# Calculated Drude plasma energy, Debye temperature, elastic constant C12 and entropy at 298 K of crystals that contain yttrium

The table below lists the Drude plasma energy, Debye temperature, elastic constant C12 and entropy at 298 K of 13 crystals that contain yttrium, all calculated with PBEsol in VASP.

| crystal | Drude plasma energy (eV) | elastic Debye temperature (K) | C12 (GPa) | entropy at 298 K (J/(K·mol of atoms)) |
|---|---|---|---|---|
| YNi2B2C (I4/mmm) | 4.6 | 538.27 | 149.08 | 19 |
| YCo2Si2 (I4/mmm) | 3.9 | 552.94 | 103.24 | 24 |
| YRu2Si2 (I4/mmm) | 4.7 | 448.23 | 120.15 | 26 |
| YNi2P2 (I4/mmm) | 4.2 | 524.15 | 71.71 | 26 |
| YP (rock salt) | 2.5 | 435.29 | 27.11 | 28 |
| YAs (rock salt) | 2.6 | 352.48 | 24.01 | 34 |
| YCu5 (P6/mmm) | 5.7 | 348.70 | 89.96 | 35 |
| YRh2 (cubic Laves) | 3.6 | 358.02 | 137.89 | 36 |
| YPt3 (Cu3Au type) | 5.0 | 297.80 | 152.79 | 39 |
| YIn3 (Cu3Au type) | 6.4 | 231.67 | 43.77 | 44 |
| YAu2 (I4/mmm) | 4.9 | 220.45 | 99.83 | 45 |
| YSn3 (Cu3Au type) | 7.5 | 194.30 | 57.75 | 48 |
| YPb3 (Cu3Au type) | 6.9 | 122.23 | 53.03 | 55 |

There is a general tendency in the table for the Drude plasma energy to decrease as the Debye temperature increases. Contrary to this tendency, YNi2B2C has a higher Debye temperature than YAs (538.27 K against 352.48 K), while its Drude plasma energy is higher (4.6 eV against 2.6 eV). YAs and YCu5 have nearly equal Debye temperatures, 352.48 K and 348.70 K, yet quite different Drude plasma energies, 2.6 eV and 5.7 eV.